Using VASP 6.6.1 and PBEsol, we obtained the refractive index at 589 nm and band gap of 15 crystals of three elements, listed in the table that follows.

| crystal | structure | refractive index at 589 nm | band gap (eV) |
|---|---|---|---|
| Al2TeS2 | I4_1md | 2.90 | 2.56 |
| LiAlO2 | R3m | 1.90 | 2.00 |
| NbTlF8 | Amm2 | 1.93 | 1.67 |
| AlCuSe2 | P6_3/mmc | 3.46 | 0.87 |
| Al6As5N | P31m | 3.77 | 0.69 |
| Mg2ZnAs2 | P3m1 | 4.71 | 0.45 |
| Ti3NbAl12 | Im-3m | 2.91 | 0.00 |
| MgAs3P | Pc | 4.32 | 0.00 |
| Ta3NbAl12 | Im-3m | 1.80 | 0.00 |
| CuAsN2 | P1 | 2.31 | 0.00 |
| CdWSe4 | Pnc2 | 2.50 | 0.00 |
| Mn4Al5Ni | P4/mmm | 2.44 | 0.00 |
| TiPbS3 | cubic perovskite | 2.97 | 0.00 |
| CdHg3S4 | Pm-3m | 3.88 | 0.00 |
| Cd3HgS4 | Pm-3m | 3.55 | 0.00 |

In this table, the refractive index at 589 nm shows no clear dependence on the band gap. Of all the entries, Mg2ZnAs2 reaches the highest refractive index at 589 nm (4.71), while Ta3NbAl12 has the lowest refractive index at 589 nm (1.80).